The data set covers 7 crystals that contain iron. Their maximum atomic spin moments are computed values, from LDA+SOC calculations run in VASP 6.6.1. All structures were relaxed with PBEsol in an earlier step, and were not relaxed again for these calculations. Unlike the other columns, the mean atomic mass comes straight from the composition and involves no calculation of the crystal.

<table>
<tr><th>crystal</th><th>mean atomic mass (u)</th><th>max. spin moment of an atom (μB)</th></tr>
<tr><td>FeCo (CsCl type)</td><td>57.4</td><td>2.59</td></tr>
<tr><td>Ba2FePbO6 (Fm-3m)</td><td>63.4</td><td>2.53</td></tr>
<tr><td>Fe2CoPt (I4/mmm)</td><td>91.4</td><td>2.42</td></tr>
<tr><td>Sr2FePbO6 (I4/m)</td><td>53.4</td><td>2.36</td></tr>
<tr><td>Fe2CoNi (I4/mmm)</td><td>57.3</td><td>2.14</td></tr>
<tr><td>Ca2FePbO6 (I4/m)</td><td>43.9</td><td>1.83</td></tr>
<tr><td>FeSe (NiAs type)</td><td>67.4</td><td>1.49</td></tr>
</table>

Sorting by mean atomic mass does not bring the values of maximum atomic spin moment into any recognisable order. The values of maximum atomic spin moment span from 1.49 μB (FeSe) up to 2.59 μB (FeCo).

Please bear in mind that some of these crystals exist only on paper, and calculations like these do not show which can be made.